# A table of mean nearest-neighbour distance and density for crystals that contain tantalum

For this exercise we take 10 crystals that contain tantalum and tabulate their mean nearest-neighbour distance and density, values that were calculated with PBE using the unnamed plane-wave code. The mean atomic mass in the table is not a result of the calculations but follows directly from the formula. As a rule, PBE overestimates volumes slightly, so the densities it gives are slightly lower than measured ones.

| crystal | mean atomic mass (u) | mean nearest-neighbour distance (Å) | density (g/cm³) |
|---|---|---|---|
| TaZnB4 (Pmmm) | 48.26 | 1.991 | 8.8 |
| ScTaO4 (Cmmm) | 48.32 | 2.011 | 6.6 |
| Ta4SbAs3O16 (P2) | 55.26 | 1.892 | 6.6 |
| SrLi2Ta2S7 (I4/mmm) | 57.32 | 2.494 | 4.6 |
| Ti2TaNbSi4 (Pmmm) | 60.24 | 2.585 | 6.5 |
| TaVC2 (Pmm2) | 63.98 | 2.181 | 10.1 |
| Ba2TaBiO6 (Pmm2) | 76.06 | 2.137 | 6.9 |
| Ta3WSi8 (Immm) | 79.28 | 2.666 | 9.1 |
| ZrTa3C4 (P2_1/m) | 85.26 | 2.237 | 12.2 |
| TaWN2 (P-3m1) | 98.20 | 2.210 | 15.5 |

If we order the crystals by mean atomic mass, the density mostly increases along the list, so a higher mean atomic mass tends to come with a higher density. Ti2TaNbSi4 and TaZnB4 go against this tendency. Ti2TaNbSi4 has the higher mean atomic mass (60.24 u against 48.26 u), yet its density is lower: 6.5 g/cm³ against 8.8 g/cm³. The heavier atoms of Ti2TaNbSi4 would by themselves raise its density, yet Ti2TaNbSi4 is still less dense than TaZnB4. What makes the difference is that each of its atoms takes up more room, 15.29 Å³ against 9.14 Å³, and since density is mean atomic mass divided by volume per atom, this is enough to reverse the order. If we split the table, the 3 crystals that contain oxygen come to a mean density of 6.7 g/cm³, and the remaining ones to 9.5 g/cm³.